The table lists the elastic constant C11, Young's modulus, lattice parameter a and Poisson's ratio of 12 crystals of the Cu3Au type, all calculated with PBE in GPAW.

```json
[
  {"crystal": "Ni3Si", "C11 (GPa)": 319, "Young's modulus (GPa)": 274, "a (Å)": 3.5077, "Poisson's ratio": 0.2887},
  {"crystal": "GaFe3", "C11 (GPa)": 197, "Young's modulus (GPa)": 158, "a (Å)": 3.6692, "Poisson's ratio": 0.3477},
  {"crystal": "Fe3Sb", "C11 (GPa)": 159, "Young's modulus (GPa)": 138, "a (Å)": 3.8406, "Poisson's ratio": 0.3079},
  {"crystal": "NbZn3", "C11 (GPa)": 195, "Young's modulus (GPa)": 184, "a (Å)": 3.9304, "Poisson's ratio": 0.2523},
  {"crystal": "HfRh3", "C11 (GPa)": 323, "Young's modulus (GPa)": 293, "a (Å)": 3.9528, "Poisson's ratio": 0.2759},
  {"crystal": "ScPt3", "C11 (GPa)": 286, "Young's modulus (GPa)": 239, "a (Å)": 4.0049, "Poisson's ratio": 0.2986},
  {"crystal": "InPt3", "C11 (GPa)": 252, "Young's modulus (GPa)": 170, "a (Å)": 4.0468, "Poisson's ratio": 0.3546},
  {"crystal": "Mg3Pd", "C11 (GPa)": 77, "Young's modulus (GPa)": 75, "a (Å)": 4.2016, "Poisson's ratio": 0.2977},
  {"crystal": "Mg3Bi", "C11 (GPa)": 52, "Young's modulus (GPa)": 36, "a (Å)": 4.6101, "Poisson's ratio": 0.3500},
  {"crystal": "YIn3", "C11 (GPa)": 88, "Young's modulus (GPa)": 67, "a (Å)": 4.6379, "Poisson's ratio": 0.2978},
  {"crystal": "YSn3", "C11 (GPa)": 70, "Young's modulus (GPa)": 48, "a (Å)": 4.7149, "Poisson's ratio": 0.3627},
  {"crystal": "LaBi3", "C11 (GPa)": 55, "Young's modulus (GPa)": 27, "a (Å)": 5.0244, "Poisson's ratio": 0.4120}
]
```

The calculated lattice parameter a was largest for LaBi3 (5.0244 Å) and smallest for Ni3Si (3.5077 Å). In most cases, a larger lattice parameter a went with a lower Young's modulus.

HfRh3 and GaFe3 went against this. With a lattice parameter a of 3.9528 Å, HfRh3 exceeded GaFe3, at 3.6692 Å, yet the Young's modulus of HfRh3 was 293 GPa and thus higher than the 158 GPa of GaFe3. For NbZn3 the lattice parameter a was 3.9304 Å and the Young's modulus 184 GPa. For HfRh3 the lattice parameter a was almost the same, 3.9528 Å, while the Young's modulus was clearly different, 293 GPa.